For 7 crystals of space group Imm2, formation energy, maximum atomic spin moment and volume per atom were calculated with PBE using VASP 6.6.1. The results are given below.

```
crystal      formation energy (eV/atom)  max. spin moment of an atom (μB)  volume per atom (Å³)
Cr23B2C4                         −0.099                               0.0                  10.2
Ca3NiCu2Sn3                      −0.468                               0.0                  22.2
Nb6Mn3Ni3C2                      −0.287                               0.8                  13.3
YFe6Co5W                         −0.033                               2.3                  12.7
Cr4CoRu3Pb4                       0.499                               2.4                  18.9
YCrFe11                          −0.020                               2.4                  12.8
LuTiFe11                         −0.094                               2.5                  12.8
```

The mean maximum atomic spin moment is 2.4 μB among the 3 crystals that contain iron and 0.8 μB among the rest. The data show a tendency for maximum atomic spin moment to increase with formation energy: entries with a higher formation energy mostly have a larger maximum atomic spin moment. Cr4CoRu3Pb4 and LuTiFe11 do not follow this tendency. Cr4CoRu3Pb4 has the higher formation energy (0.499 eV/atom against −0.094 eV/atom), but its maximum atomic spin moment is smaller (2.4 μB against 2.5 μB).